Below are the Young's modulus, Poisson's ratio and maximum zone-centre phonon frequency without LO shift of 14 crystals that contain sodium, all calculated in SIESTA 5.4.2 at the PBE level.

| crystal | structure | Young's modulus (GPa) | Poisson's ratio | max. phonon at Γ, no LO shift (cm⁻¹) |
|---|---|---|---|---|
| NaLiSiH6 | F-43m | 47.4 | 0.2130 | 1883 |
| NaLiTa2O4 | P-3m1 | 248.4 | 0.2268 | 649 |
| NaLiNb2O4 | P-3m1 | 237.5 | 0.2268 | 677 |
| Na2TaNbO6 | P4/mmm | 274.6 | 0.2589 | 902 |
| NaLiBrCl | R3m | 36.7 | 0.2610 | 308 |
| NaCdP | P6_3mc | 34.0 | 0.3046 | 273 |
| Na4PtRuSb4 | C2/m | 35.5 | 0.3049 | 223 |
| Na6ZnGa2 | R-3m | 18.6 | 0.3142 | 229 |
| NaZn2TlF6 | Pmm2 | 74.6 | 0.3168 | 468 |
| Na6ZnCd2 | C2/m | 17.0 | 0.3302 | 173 |
| NaHgP | P6_3mc | 35.1 | 0.3376 | 237 |
| NaHgP | P4/nmm | 39.2 | 0.3399 | 269 |
| NaIn5S8 | F-43m | 36.8 | 0.3828 | 343 |
| KNaO | half-Heusler | 23.9 | 0.3877 | 244 |

- Of all entries, NaLiSiH6 has the highest maximum zone-centre phonon frequency without LO shift, at 1883 cm⁻¹, while Na6ZnCd2 has the lowest, at 173 cm⁻¹.
- Crystals with a higher maximum zone-centre phonon frequency without LO shift mostly have a higher Young's modulus as well.
- The trend fails for NaLiSiH6 against NaLiTa2O4. With the higher maximum zone-centre phonon frequency without LO shift (1883 cm⁻¹ against 649 cm⁻¹), NaLiSiH6 has the lower Young's modulus (47.4 GPa against 248.4 GPa).
- Averaged over the 4 crystals that contain lithium, the maximum zone-centre phonon frequency without LO shift is 879 cm⁻¹, against 336 cm⁻¹ for the remainder.